I ran r2SCAN calculations in VASP for 10 crystals of space group Pm-3m, and the table below gives the densities of states near the Fermi level that came out of them. Before these calculations, the structures were relaxed with PBE. The mean atomic mass in the table is not a result of the calculations but follows directly from the formula.

```
crystal   DOS within 0.2 eV of the Fermi level (states/eV per atom)  mean atomic mass (u)
Bi                                                            0.545                 209.0
Li3TlTe3                                                      0.402                  86.9
ZnMo3N                                                        0.636                  73.4
Sc3PbC                                                        0.501                  70.8
ZnSn3O4                                                       0.198                  60.7
ZnFe3N                                                        0.670                  49.4
V4C                                                           1.180                  43.2
ZnCu3O4                                                       0.567                  40.0
Mg4N                                                          0.347                  22.2
YB6                                                           0.117                  22.0
```

V4C comes out with the highest density of states near the Fermi level in the table (1.180 states/eV per atom), and YB6 with the lowest density of states near the Fermi level (0.117 states/eV per atom). The mean atomic mass and the density of states near the Fermi level do not seem to be connected in any obvious way here.